Minimum direct gap, electron affinity and ionisation energy of films that contain germanium

This table gathers 10 films that contain germanium and gives the minimum direct gap, electron affinity and ionisation energy of each, as MS2 predicts them in GPAW. We take the structures as relaxed with PBEsol and do not relax them again.

\begin{tabular}{lrrrrr}
\hline
crystal & crystal structure & film & minimum direct gap (eV) & electron affinity (eV) & ionisation energy (eV) \\
\hline
Ge3SnTe4(010) & Cm & 10.6 Å & 0.6 & 4.268 & 4.7 \\
Ge3F(111) & – & 10 Å, H-capped, F at the surface & 0.6 & 6.677 & 7.3 \\
Ge3Br(111) & – & 10 Å, H-capped, Br at the surface & 0.6 & 5.041 & 5.7 \\
Ge3Cl(111) & – & 10 Å, H-capped, Cl at the surface & 0.7 & 5.497 & 6.2 \\
Si2GeC(11-20) & P3m1 & 6.8 Å & 0.7 & 4.310 & 4.6 \\
Ge3H(111) & – & 10 Å, H-capped, H at the surface & 0.8 & 3.914 & 4.7 \\
Si4GeC(11-20) & P3m1 & 3.6 Å & 1.0 & 4.386 & 5.1 \\
SiGe(11-20) & R-3m & 7.9 Å, H-capped & 1.6 & 3.309 & 4.9 \\
ZnGeN2(010) & Pna2\_1 & 9.6 Å & 1.8 & 4.310 & 6.1 \\
Al2Ga2GeO8(001) & C2/m & 22.9 Å & 1.8 & 5.120 & 6.9 \\
\hline
\end{tabular}

The electron affinity ranges from 3.309 eV for SiGe(11-20) up to 6.677 eV for Ge3F(111). Crystals with a larger electron affinity mostly have a higher ionisation energy as well. The trend does not hold for Si2GeC(11-20) and SiGe(11-20). The electron affinity of Si2GeC(11-20) (4.310 eV) exceeds that of SiGe(11-20) (3.309 eV), while the ionisation energy of Si2GeC(11-20) (4.6 eV) is lower than the 4.9 eV of SiGe(11-20). Ge3SnTe4(010) and ZnGeN2(010) have nearly the same electron affinity, 4.268 eV and 4.310 eV, but clearly different ionisation energies, 4.7 eV and 6.1 eV. Among the crystals, 3 contain silicon. Their mean electron affinity is 4.002 eV, against 4.975 eV for all the others.